Table of minimum direct gap and ionisation energy for films that contain antimony

I calculated the minimum direct gap and ionisation energy for 13 films that contain antimony with PBE0@PBE, using GPAW, and list the results below. All structures used here had first been relaxed with PBEsol.

```
crystal              crystal structure                     film  minimum direct gap (eV)  ionisation energy (eV)
In2SbP(110)                          –   8 Å, Sb at the surface                    1.926                     4.9
AlGaInSb2P(110)                 C222_1                    5.7 Å                    2.026                     5.1
Al6Sb3AsP2(010)                     Cm                   18.6 Å                    2.168                     5.4
Al7Sb2As5(110)                       –  14 Å, Sb at the surface                    2.216                     5.4
AlIn2Sb3(11-20)                   P3m1                    9.1 Å                    2.231                     5.3
AlGaSbAs(11-20)                    R3m                    8.3 Å                    2.318                     5.5
AlIn4SbP4(100)                     I-4                   18.7 Å                    2.356                     5.3
Al6SbAsP4(010)                      Cm                   17.9 Å                    2.385                     5.8
ZnSb(010)                         Pbca                    3.8 Å                    2.519                     5.3
Na3SbSe4(001)                    I-43m                   18.5 Å                    2.683                     6.6
Ga5In3Sb2N10(11-20)                  –   8 Å, Sb at the surface                    2.952                     6.0
AlGaSbP(11-20)                     R3m                    4.1 Å                    3.023                     6.1
LiSbBr2F2(100)                  Pmn2_1                    5.9 Å                    4.042                     7.0
```

Crystals with a higher ionisation energy mostly have a larger minimum direct gap as well. AlGaSbAs(11-20) goes against this. Its ionisation energy is higher than that of ZnSb(010) (5.5 eV against 5.3 eV), yet its minimum direct gap is smaller (2.318 eV against 2.519 eV).